### Calculated distance to the site's neighbours and change in volume per atom for point defects in crystals that contain arsenic

What this table holds is the distance to the site's neighbours and change in volume per atom of 12 point defects in crystals that contain arsenic. None of it is measured: every value comes from PET-OMat-S calculations run in UPET 0.3.1.

| crystal | crystal structure | defect | mean distance to neighbours (Å) | change in volume (%) |
|---|---|---|---|---|
| AlIn2SbAs2 | P3m1 | Te-doped, cell of 24 atoms | 2.9053 | 0.8 |
| In2Pt10AsP | Pmmm | 5% Ga | 2.8755 | 0.5 |
| GaIn3As4 | R3m | Pb-doped, cell of 32 atoms | 2.7994 | 2.4 |
| GaAlAs2 | P3m1 | Pb-doped, cell of 36 atoms | 2.7638 | 2.1 |
| Cu3AsSe4 | I-42m | 16.7% Cd | 2.6812 | 5.3 |
| Al2AsP | P-4m2 | Te-doped, cell of 32 atoms | 2.6808 | 1.4 |
| Al3InAs3P | Cm | Sn-doped, cell of 32 atoms | 2.6454 | 0.2 |
| Al3GaSb2AsP | Pm | Sn-doped, cell of 32 atoms | 2.6420 | 0.2 |
| Ga5InAs4P2 | P3m1 | Ge-doped, cell of 36 atoms | 2.5050 | 0.6 |
| Al7Sb3As2P2 | R3m | Ge-doped, cell of 42 atoms | 2.4737 | 0.4 |
| CaMnBiAs | I4/mmm | Ni-doped, +3% biaxial strain in the (001) plane, cell of 40 atoms | 2.4561 | -0.6 |
| AlInAs2 | Cm | Si-doped, cell of 24 atoms | 2.4258 | -2.2 |

Looking across the table, a larger change in volume per atom tends to come with a larger distance to the site's neighbours. The tendency does not hold for every pair. Cu3AsSe4 with 16.7% Cd has the larger change in volume per atom (5.3 % against 0.8 % for Te-doped AlIn2SbAs2), yet its distance to the site's neighbours of 2.6812 Å is smaller than that of Te-doped AlIn2SbAs2, at 2.9053 Å. Of all the crystals here, the distance to the site's neighbours is largest for Te-doped AlIn2SbAs2 (2.9053 Å) and smallest for Si-doped AlInAs2 (2.4258 Å).